Films that contain barium: mean nearest-neighbour distance and band gap

Below you will find 9 films that contain barium with their mean nearest-neighbour distance and band gap, all of them computed with r2SCAN+D3(BJ) in the unnamed code.

| crystal | crystal structure | film | mean nearest-neighbour distance (Å) | band gap (eV) |
|---|---|---|---|---|
| BaBiClO2(100) | Cmcm | 5.8 Å | 2.421 | 3.133 |
| Ba3MoO6(010) | C2/m | 6.0 Å | 2.109 | 2.923 |
| BaTiS4(001) | C2/c | 11.1 Å | 2.314 | 1.518 |
| BaCdPF(100) | P4/nmm | 13.1 Å | 2.593 | 1.393 |
| Ba2HfSe4(100) | I4/mmm | 12.8 Å | 2.771 | 0.998 |
| BaSe2(010) | C2/c | 12.0 Å | 2.686 | 0.944 |
| BaAgBi(11-20) | P6_3/mmc | 9.8 Å | 3.013 | 0.558 |
| BaCu2As2(100) | I4/mmm | 10.5 Å | 2.559 | 0.000 |
| BaMo3Te3(0001) | P6_3/m | 11.4 Å | 2.809 | 0.000 |

BaAgBi(11-20) has the largest mean nearest-neighbour distance in the table, 3.013 Å, and Ba3MoO6(010) the smallest, 2.109 Å. The mean nearest-neighbour distance and the band gap mostly move in opposite directions here: when the mean nearest-neighbour distance is larger, the band gap tends to be smaller. This does not hold for Ba2HfSe4(100) and BaCu2As2(100). Although Ba2HfSe4(100) has a larger mean nearest-neighbour distance, 2.771 Å against 2.559 Å, its band gap of 0.998 eV is larger than the 0.000 eV of BaCu2As2(100). Compare BaCdPF(100) and BaCu2As2(100). Their mean nearest-neighbour distances are 2.593 Å and 2.559 Å, nearly equal, but their band gaps are 1.393 eV and 0.000 eV.